The table below lists the maximum atomic spin moment and maximum atomic orbital moment of 7 point defects in crystals that contain ruthenium, all of which I calculated with PBEsol+SOC in VASP. The structures used here had been relaxed beforehand with r2SCAN, not with the method of the calculations themselves.

```
crystal	crystal structure	defect	max. spin moment of an atom (μB)	max. orbital moment of an atom (μB)
AlRu	CsCl type	Ir-doped, cell of 32 atoms	0.280	0.03
CaRu2O6	P-31m	O vacancy, cell of 26 atoms	0.533	0.01
SrRu2O6	P-31m	Cl-doped, cell of 27 atoms	0.571	0.01
Al2Ru	Fddd	12.5% Mn	1.192	0.09
BaRuO3	P6_3mc	25% Fe	1.504	0.15
TiRu	CsCl type	12.5% Mn	3.312	0.05
MnRu2Sb	Heusler	Co-doped, cell of 32 atoms	3.451	0.15
```

A larger maximum atomic orbital moment mostly goes with a larger maximum atomic spin moment in this table. The tendency does not hold for Ir-doped AlRu and Cl-doped SrRu2O6: with 0.03 μB the maximum atomic orbital moment of Ir-doped AlRu is larger than the 0.01 μB of Cl-doped SrRu2O6, while the maximum atomic spin moment of Ir-doped AlRu, 0.280 μB, is smaller than that of Cl-doped SrRu2O6, 0.571 μB.